Crystals of space group P3m1 and their calculated minimum direct gap and formation energy

We consider 13 crystals of space group P3m1. Their minimum direct gap and formation energy were calculated at the PBEsol level with VASP and are listed in the table.

```
crystal      minimum direct gap (eV)  formation energy (eV/atom)
AlGaBAs3                       0.242                     -0.0636
Si7Ge5                         0.457                      0.0232
Mg5HgTe4Se2                    0.571                     -0.7805
RbAu3AsI                       0.640                     -0.2398
Al2InB3N6                      0.705                     -0.6843
Mg3SbP                         0.711                     -0.4667
YGa2In3N6                      0.808                     -0.2271
Be2Cd2TeSe3                    1.108                     -0.4961
Mg2ZnCdTe4                     1.116                     -0.5874
Zn3Pb3SeS5                     1.244                     -0.4971
B3SbAs2                        1.504                      0.1676
Sc2InN3                        1.683                     -1.1517
KLuMgH6                        2.185                     -0.2546
```

For these crystals, knowing the formation energy says little about the minimum direct gap. The largest minimum direct gap in the table belongs to KLuMgH6 (2.185 eV), and the smallest to AlGaBAs3 (0.242 eV).